The table below lists the calculated maximum zone-centre phonon frequency without LO shift, elastic constant C44 and Poisson's ratio of 16 crystals that contain silicon. All values were obtained with PET-OMat-S in UPET.

\begin{tabular}{lrrr}
\hline
crystal & max. phonon at Γ, no LO shift (cm⁻¹) & C44 (GPa) & Poisson's ratio \\
\hline
Ag6WSiO8 (R3) & 854 & 15 & 0.388 \\
NiPtSi4 (R-3m) & 361 & 19 & 0.431 \\
HfAlSiC (R3m) & 559 & 22 & 0.344 \\
Si3P4 (P6\_3/m) & 520 & 34 & 0.321 \\
Si7Sn3 (R3m) & 466 & 37 & 0.234 \\
Mg2Si (antifluorite) & 276 & 44 & 0.200 \\
Ti3SiC4 (P-43m) & 680 & 57 & 0.371 \\
TiCoNiSi3 (R3m) & 339 & 66 & 0.325 \\
VFeSi (half-Heusler) & 333 & 69 & 0.325 \\
TiTaSi (P3\_212) & 309 & 71 & 0.281 \\
Co2RuSi6 (I4/mmm) & 367 & 81 & 0.337 \\
ThNi2Si2 (I4/mmm) & 368 & 82 & 0.290 \\
HfPtSi (half-Heusler) & 258 & 84 & 0.317 \\
TaNiSi4 (R-3m) & 378 & 85 & 0.301 \\
TiSi4GeN8 (I-4) & 882 & 152 & 0.279 \\
SiSnC2 (I-42d) & 781 & 159 & 0.197 \\
\hline
\end{tabular}

Comparing the maximum zone-centre phonon frequency without LO shift with the Poisson's ratio across the table reveals no consistent pattern. Among these crystals, TiSi4GeN8 has the highest maximum zone-centre phonon frequency without LO shift (882 cm⁻¹), while HfPtSi has the lowest (258 cm⁻¹).